**Calculated values of Fermi velocity and density of states near the Fermi level for crystals of space group P6/mmm**

Calculations with LDA, carried out in FLEUR MaX-R8.1, gave the Fermi velocity and density of states near the Fermi level of 12 crystals of space group P6/mmm shown in the table. Structural relaxation had been carried out beforehand with PBEsol, and those structures were used without change. The mean atomic mass was not calculated but followed directly from the formula of each crystal.

```
crystal	mean Fermi velocity (×10⁵ m/s)	mean atomic mass (u)	DOS within 0.2 eV of the Fermi level (states/eV per atom)
ErGa2	0.67	102	4.571
ErP2	0.77	76	4.408
Hf	3.58	178	0.836
LaAg2	4.09	118	0.879
TiC2	4.90	24	0.347
VB2	5.01	24	0.394
TiP2	5.12	37	0.780
SrGa2	5.53	76	0.443
ScB2	5.97	22	0.310
YGa2	6.32	76	0.415
HfC2	8.77	68	0.280
In	12.14	115	0.487
```

When the crystals were compared pairwise, the one with the higher Fermi velocity usually had the lower density of states near the Fermi level. The trend was broken by In and TiC2: although the Fermi velocity was higher for In (12.14 ×10⁵ m/s) than for TiC2 (4.90 ×10⁵ m/s), the density of states near the Fermi level of In was higher, at 0.487 states/eV per atom against 0.347 states/eV per atom.

An additional deviation was observed between SrGa2 and VB2. Compared with VB2, SrGa2 showed a higher Fermi velocity (5.53 ×10⁵ m/s against 5.01 ×10⁵ m/s), while its density of states near the Fermi level was higher (0.443 states/eV per atom against 0.394 states/eV per atom). Among these crystals, the Fermi velocity reached its maximum of 12.14 ×10⁵ m/s for In and its minimum of 0.67 ×10⁵ m/s for ErGa2.